For this exercise we calculated the lattice parameter a and band gap of 10 crystals of space group P-3m1 that contain tellurium with optB86b-vdW, using VASP, and collected the results in the table. The mean atomic mass in the table is not a result of the calculations. It follows from the formula alone.

```json
[
  {"crystal": "WMoTe4", "a (Å)": 3.53, "band gap (eV)": 0.730, "mean atomic mass (u)": 132},
  {"crystal": "Sb2Te3", "a (Å)": 4.28, "band gap (eV)": 0.175, "mean atomic mass (u)": 125},
  {"crystal": "Re2TeSe3", "a (Å)": 3.35, "band gap (eV)": 0.000, "mean atomic mass (u)": 123},
  {"crystal": "GaTlTeSe", "a (Å)": 4.08, "band gap (eV)": 0.000, "mean atomic mass (u)": 120},
  {"crystal": "Ge2Sb2Te5", "a (Å)": 4.28, "band gap (eV)": 0.251, "mean atomic mass (u)": 114},
  {"crystal": "Ga2Ge2Te5", "a (Å)": 4.13, "band gap (eV)": 0.000, "mean atomic mass (u)": 103},
  {"crystal": "Mn3CdTe4", "a (Å)": 4.12, "band gap (eV)": 0.000, "mean atomic mass (u)": 98},
  {"crystal": "GaInTeSe", "a (Å)": 4.06, "band gap (eV)": 0.000, "mean atomic mass (u)": 98},
  {"crystal": "Sc2Ge2Te5", "a (Å)": 4.17, "band gap (eV)": 0.641, "mean atomic mass (u)": 97},
  {"crystal": "Mo2TeSe3", "a (Å)": 3.36, "band gap (eV)": 0.347, "mean atomic mass (u)": 93}
]
```

With a lattice parameter a of 3.35 Å and 3.36 Å, Re2TeSe3 and Mo2TeSe3 are almost alike in this respect. Their band gap is not: 0.000 eV against 0.347 eV. Sorting the crystals by lattice parameter a does not bring any order into the band gap. If we take only the 3 crystals that contain gallium, we find a mean band gap of 0.000 eV, compared with 0.306 eV for all others.